Crystals of two elements: densities

Let's look at 8 crystals of two elements. We use the unnamed code with r2SCAN+D3(BJ) to calculate their densities, and the table sums them up. Unlike the other columns, the mean atomic mass follows from the formula rather than from the calculations.

```
crystal,density (g/cm³),mean atomic mass (u)
SnTe (rock salt),6.5,123
NbRu (CsCl type),10.3,97
TiSi (Cmmm),4.5,38
TiO (NiAs type),5.6,32
CrB (rock salt),5.9,31
CaO (rock salt),3.4,28
MgO (WC type),3.5,20
SiO2 (P6_422),2.5,20
```

- The table shows a clear tendency. Crystals whose density is higher mostly have a mean atomic mass that is higher too.
- One exception shows up with CrB and TiSi: CrB has the higher density (5.9 g/cm³ against 4.5 g/cm³), and still its mean atomic mass is lower, 31 u against 38 u.
- Compare TiSi with CrB. The atoms of TiSi are heavier, but each one also gets more space: 14.0 Å³ against 8.8 Å³. Since density is the mean atomic mass divided by the volume per atom, that extra space is what makes TiSi the less dense one.